## Data set of crystals of four elements with net spin moments per atom

With r2SCAN in VASP 6.6.1, the net spin moments per atom were calculated for 13 crystals of four elements. The table collects the results. These calculations start from structures that had already been relaxed with PBE+U. The column for mean atomic mass comes straight from the formula of each crystal, not from the calculations.

```
crystal,mean atomic mass (u),net moment per atom (μB)
Ca3MnFe2O8 (P2_1),29.63,0.00
K3Nb3Co2O12 (P-62m),35.29,0.00
Sr2MnB2O6 (P2_1/c),31.62,0.00
Rb3FeSi2O7 (C2/c),36.95,0.00
BaSr3Mn4O12 (P-6m2),40.60,0.00
Sr2CaV2O7 (I4/mmm),35.77,0.00
SrVCuF7 (C2),33.51,0.10
Ba5V2BiO10 (Cm),64.31,0.17
HfCoAgF7 (Cmcm),47.83,0.30
CrCuSbO4 (Imma),43.04,0.32
YMnAgO4 (Pbcm),45.10,0.43
Ba3LaMn2O8 (Amm2),56.34,0.50
SrCr4CdO8 (Immm),38.29,0.86
```

A larger net spin moment per atom usually goes with a higher mean atomic mass in this table, with some exceptions. For SrCr4CdO8 and Ba5V2BiO10 the tendency is reversed: net spin moment per atom 0.86 μB against 0.17 μB, mean atomic mass 38.29 u against 64.31 u, so SrCr4CdO8 has the larger net spin moment per atom but the lower mean atomic mass. With a net spin moment per atom of 0.10 μB against 0.00 μB for BaSr3Mn4O12, SrVCuF7 has the larger net spin moment per atom of the two. Here too the tendency fails, since the mean atomic mass of SrVCuF7 (33.51 u) is lower than that of BaSr3Mn4O12 (40.60 u).